A look at Fermi velocity, mean nearest-neighbour distance and density across crystals of space group P4/mmm

Below you'll find the Fermi velocity, mean nearest-neighbour distance and density of 10 crystals of space group P4/mmm. Everything was calculated in VASP at the SCAN level. The mean atomic mass is fixed by the formula alone and isn't an output of the calculations.

| crystal | mean Fermi velocity (×10⁵ m/s) | mean nearest-neighbour distance (Å) | mean atomic mass (u) | density (g/cm³) |
|---|---|---|---|---|
| ScBN2 | 4.601 | 2.10 | 21 | 3.74 |
| NaP | 11.381 | 2.81 | 27 | 2.58 |
| NaAs | 12.370 | 2.95 | 49 | 4.15 |
| FeNi | 5.470 | 2.49 | 57 | 8.68 |
| HfTiN2 | 7.742 | 2.19 | 64 | 10.03 |
| NaSb | 11.970 | 3.25 | 72 | 4.75 |
| IrRuSi2 | 4.069 | 2.53 | 87 | 11.59 |
| TaCo2Ru | 3.526 | 2.60 | 100 | 13.27 |
| NaBi | 11.352 | 3.39 | 116 | 6.95 |
| InSb | 11.086 | 3.03 | 118 | 6.93 |

Of all the crystals listed, NaAs comes out with the highest Fermi velocity, 12.370 ×10⁵ m/s, while TaCo2Ru has the lowest, 3.526 ×10⁵ m/s. Fermi velocity and density mostly pull in opposite directions in this table. NaBi and ScBN2 don't follow the trend. The Fermi velocity of NaBi is 11.352 ×10⁵ m/s, that of ScBN2 4.601 ×10⁵ m/s, yet NaBi has the higher density: 6.95 g/cm³ against 3.74 g/cm³. Look at NaP 11.381 ×10⁵ m/s, NaAs 12.370 ×10⁵ m/s, NaSb 11.970 ×10⁵ m/s, NaBi 11.352 ×10⁵ m/s. One element moves down the group, and Fermi velocity doesn't move in a single direction. Of the crystals listed, 4 contain sodium. Their Fermi velocity averages 11.768 ×10⁵ m/s, against 6.082 ×10⁵ m/s for the remaining ones.